# Films that contain aluminium: ionisation energy, minimum direct gap and electron affinity

The table below lists ionisation energy, minimum direct gap and electron affinity for 10 films that contain aluminium. All values were calculated at the LDA level with VASP. All calculations used geometries relaxed beforehand with r2SCAN.

| crystal | crystal structure | film | ionisation energy (eV) | minimum direct gap (eV) | electron affinity (eV) |
|---|---|---|---|---|---|
| Sc2AlN3(001) | I4/mmm | 6.5 Å | 3.3 | 0.617 | 2.7 |
| ScAlN2(110) | P4/mmm | 6.4 Å | 3.9 | 1.241 | 2.6 |
| Al2Ga3InSb6(010) | Cm | 13.1 Å | 4.8 | 0.654 | 4.2 |
| Al2Ga3Sb4As(100) | Imm2 | 8.6 Å | 4.9 | 0.441 | 4.4 |
| Al3BiSbAs(11-20) | P3m1 | 8.6 Å | 5.0 | 1.039 | 4.3 |
| AlGa2As3(010) | Imm2 | 18.1 Å | 5.3 | 1.067 | 4.5 |
| Al2In3As5(11-20) | R3m | 8.4 Å | 5.3 | 1.091 | 4.2 |
| Al2SbP(11-20) | P3m1 | 6.1 Å | 5.3 | 0.879 | 4.8 |
| Al4GeO8(001) | C2/m | 22.7 Å | 6.9 | 2.157 | 4.7 |
| Al3GaO6(11-20) | R-3 | 9.8 Å | 8.0 | 3.378 | 4.7 |

Of the crystals listed, Al3GaO6(11-20) has the highest ionisation energy, at 8.0 eV, and Sc2AlN3(001) the lowest, at 3.3 eV. The electron affinity and the ionisation energy broadly rise together: a larger electron affinity usually comes with a higher ionisation energy. Al2Ga3Sb4As(100) and Al2In3As5(11-20) do not follow this tendency. Al2Ga3Sb4As(100) has the larger electron affinity (4.4 eV against 4.2 eV), but its ionisation energy (4.9 eV) is lower than that of Al2In3As5(11-20) (5.3 eV).